## Calculated effective hole mass, formation energy, density and volume per atom of crystals of space group Fddd

Calculations with PBE in VASP gave the effective hole mass, formation energy, density and volume per atom listed here for 6 crystals of space group Fddd.

| crystal | hole mass (mₑ) | formation energy (eV/atom) | density (g/cm³) | volume per atom (Å³) |
|---|---|---|---|---|
| Rb2Pd3S4 | 4.239 | −0.7426 | 4.388 | 26.00 |
| MgMn2O4 | 3.522 | −2.0149 | 4.206 | 11.18 |
| CaMn2O4 | 1.874 | −2.1076 | 4.177 | 12.15 |
| K2NbAgS4 | 1.523 | −1.0225 | 2.915 | 29.00 |
| K2TaAgS4 | 1.480 | −1.0414 | 3.522 | 29.19 |
| K2VAgS4 | 1.316 | −0.9583 | 2.774 | 27.33 |

The smallest effective hole mass in the table belonged to K2VAgS4 (1.316 mₑ), the largest to Rb2Pd3S4 (4.239 mₑ). Crystals with a higher density mostly had a larger effective hole mass as well.

A counterexample was K2TaAgS4 compared with K2NbAgS4. Its density of 3.522 g/cm³ exceeded the 2.915 g/cm³ of K2NbAgS4, but its effective hole mass of 1.480 mₑ was smaller than the 1.523 mₑ of K2NbAgS4. A close match in density between MgMn2O4 and CaMn2O4, 4.206 g/cm³ and 4.177 g/cm³, did not carry over to the effective hole mass, which was 3.522 mₑ and 1.874 mₑ.